Calculated ionisation energy, band gap and electron affinity of films that contain aluminium

Listed below are the ionisation energy, band gap and electron affinity of 9 films that contain aluminium, as calculated in GPAW with SCAN. The calculations were performed on crystal structures that had first been relaxed with PBE.

```
crystal          crystal structure    film  ionisation energy (eV)  band gap (eV)  electron affinity (eV)
ScAlN2(110)                 P4/mmm   4.3 Å                   3.699          1.393                   2.307
AlN(10-10)                wurtzite  10.8 Å                   5.864          3.091                   2.774
Al2Ga3As5(100)                Imm2   4.1 Å                   5.639          1.972                   3.668
Al3GaAs3P(010)                  Cm   4.0 Å                   5.884          2.192                   3.692
AlGa4P5(010)                  Imm2   9.7 Å                   5.740          1.272                   4.469
Al6As5P(10-10)                P31m   6.0 Å                   5.745          1.277                   4.469
AlGa2As3(11-20)               P3m1   6.1 Å                   5.365          0.528                   4.837
AlInS3(10-10)                  R-3   7.3 Å                   6.684          1.812                   4.872
AlAs(110)              zinc blende   6.1 Å                   5.594          0.520                   5.074
```

The band gap ranges from 0.520 eV for AlAs(110) to 3.091 eV for AlN(10-10). As a general tendency, rather than a rule, the crystals with a larger electron affinity are those with a smaller band gap. Al3GaAs3P(010) departs from this tendency: its electron affinity is larger than that of ScAlN2(110) (3.692 eV against 2.307 eV), yet its band gap is larger (2.192 eV against 1.393 eV). AlGa2As3(11-20) and AlInS3(10-10) have nearly the same electron affinity (4.837 eV and 4.872 eV), yet their band gap differs clearly (0.528 eV against 1.812 eV).